This entry recorded the elastic constant C13, density and shear modulus of 13 crystals that contain carbon. All values were calculated at the PET-OMAD-S level with UPET.

| crystal | structure | C13 (GPa) | density (g/cm³) | shear modulus (GPa) |
|---|---|---|---|---|
| HfTaC2 | P4/nmm | 94.94 | 13.82 | 169.00 |
| Ta4VC5 | I4/mmm | 136.01 | 13.08 | 165.18 |
| TaNbWC3 | I4mm | 158.43 | 12.71 | 143.50 |
| Ta2SiC | P4/mmm | 96.23 | 12.10 | 89.97 |
| Ta3V2WC6 | P-6 | 148.85 | 11.47 | 123.84 |
| TaV2WCN3 | P3m1 | 188.69 | 11.35 | 210.51 |
| Zr3HfWC5 | R3m | 151.33 | 9.63 | 166.55 |
| Hf2Ti2CN | I-4m2 | 86.75 | 9.26 | 92.73 |
| Zr2Ti2C3N | R-3m | 127.43 | 6.12 | 167.73 |
| V2C | P-3m1 | 113.92 | 5.97 | 87.10 |
| V2SiC | P4/mmm | 88.53 | 5.15 | 101.60 |
| Si5Ge3PbC3 | P3m1 | 60.13 | 5.01 | 51.73 |
| Sr6TeCN2 | P4/mmm | 15.44 | 4.59 | 36.36 |

A higher elastic constant C13 mostly went together with a higher shear modulus. The tendency did not hold for Ta3V2WC6 and HfTaC2. With a higher elastic constant C13 (148.85 GPa against 94.94 GPa), Ta3V2WC6 nevertheless had the lower shear modulus of the two (123.84 GPa against 169.00 GPa). Averaged over the 4 crystals that contain tungsten, the elastic constant C13 was 161.82 GPa, and over the rest 91.04 GPa. HfTaC2 and Ta2SiC had nearly the same elastic constant C13, 94.94 GPa and 96.23 GPa, but clearly different values of shear modulus, 169.00 GPa and 89.97 GPa. TaV2WCN3 showed the highest elastic constant C13 in the table (188.69 GPa), while the lowest elastic constant C13, 15.44 GPa, was found for Sr6TeCN2.